For 9 films with (11-20) faces, the band gap, ionisation energy and electron affinity were calculated with PBEsol+D3 using SIESTA, and the results are collected below. The geometries come from a prior relaxation with PBE.

```
crystal           crystal structure    film  band gap (eV)  ionisation energy (eV)  electron affinity (eV)
MgZnO2(11-20)                   R3m   6.5 Å          2.092                     5.6                    3.49
AlGa2AsP2(11-20)               P3m1   4.0 Å          1.927                     5.6                    3.64
Mg2ZnCdO4(11-20)               P3m1   6.7 Å          1.627                     5.5                    3.88
InAlN2(11-20)                  P3m1   8.3 Å          0.979                     5.2                    4.25
Zn2CdO3(11-20)                 P3m1  10.1 Å          0.854                     5.7                    4.86
GaAlSb2(11-20)                  R3m   8.8 Å          0.744                     4.6                    3.88
AlIn2As2P(11-20)               P3m1   6.3 Å          0.549                     5.2                    4.61
InN(11-20)                 wurtzite   5.4 Å          0.369                     5.1                    4.76
InCuO2(11-20)              P6_3/mmc   6.7 Å          0.298                     4.8                    4.49
```

Across the table, a larger band gap generally occurs with a smaller electron affinity. The trend does not hold for Zn2CdO3(11-20) and InCuO2(11-20), among others: Zn2CdO3(11-20) has the larger band gap of the two (0.854 eV against 0.298 eV) but a larger electron affinity (4.86 eV against 4.49 eV). The largest band gap in the table belongs to MgZnO2(11-20) (2.092 eV), the smallest band gap to InCuO2(11-20) (0.298 eV). Grouping the crystals by whether they contain indium gives a mean band gap of 0.549 eV for the 4 that do and 1.449 eV for the others.